# Table of Young's modulus, volume per atom and Poisson's ratio for crystals of space group R-3c

Here you'll find 13 crystals of space group R-3c. For each, the Young's modulus, volume per atom and Poisson's ratio were calculated with PET-MAD-S 1.6 in UPET.

```
crystal   Young's modulus (GPa)  volume per atom (Å³)  Poisson's ratio
SO3                         498                   7.6             0.10
Al2O3                       387                   8.5             0.23
SeO3                        338                   9.4             0.12
MgSiO3                      158                  10.5             0.27
MgGeO3                      166                  10.9             0.25
TaAgO3                      214                  12.0             0.32
WO3                         125                  13.3             0.09
Al2S3                       146                  17.3             0.27
ScBS3                        95                  19.3             0.30
Cu2AgSn3                     53                  20.2             0.39
Al2Se3                      107                  20.6             0.28
CuAg2Sn3                     27                  21.7             0.43
Al2Te3                       58                  27.2             0.34
```

On the whole, a larger volume per atom goes along with a lower Young's modulus in this table. TaAgO3 doesn't follow this tendency: its volume per atom is larger than that of MgSiO3 (12.0 Å³ against 10.5 Å³), yet its Young's modulus is higher (214 GPa against 158 GPa). The Young's modulus ranges from 27 GPa for CuAg2Sn3 up to 498 GPa for SO3.